I ran SevenNet-l3i5 calculations in SevenNet for 12 crystals that contain aluminium, and the table below gives the density, minimum optical phonon frequency and volume per atom that came out of them. The mean atomic mass follows from the formula of each crystal and is not one of the calculated results.

```
crystal     structure  density (g/cm³)  min. optical phonon at Γ (cm⁻¹)  mean atomic mass (u)  volume per atom (Å³)
AlInN2O8           C2            3.404                             78.5                 24.82                  12.1
Al2AsP           R-3m            3.844                            118.4                 39.96                  17.3
MgAl4SnO8        C2/m            4.164                           -117.5                 27.07                  10.8
SrTiAl2O6       I-42m            4.661                           -266.2                 28.54                  10.2
YScAl2O6       P4/mmm            4.724                           -300.5                 28.38                  10.0
SrZrAl2O6       I-42m            5.247                           -198.8                 32.88                  10.4
ScAlInN3         Imm2            5.707                           -132.4                 38.13                  11.1
AlInO2           R-3m            6.027                            -70.6                 43.45                  12.0
AlAuTe2         I-42d            6.334                             30.3                119.79                  31.4
Sc2AlIn3N6         Pm            6.346                             95.2                 45.45                  11.9
Al4Ni2Mo3        C222            6.616                            -96.0                 57.02                  14.3
Al4NiPt2Ir       Pmm2           11.143                            -25.2                 93.63                  14.0
```

The volume per atom follows the minimum optical phonon frequency fairly well, in the sense that crystals whose minimum optical phonon frequency is higher mostly have a larger volume per atom too. Sc2AlIn3N6 and Al4Ni2Mo3 go against the trend. With a minimum optical phonon frequency of 95.2 cm⁻¹, Sc2AlIn3N6 lies above Al4Ni2Mo3 at -96.0 cm⁻¹, while its volume per atom is smaller, at 11.9 Å³ against 14.3 Å³.

The phonon frequencies below follow the usual convention, so a negative value stands for an imaginary frequency. Any such value tells us the structure is not stable as it stands.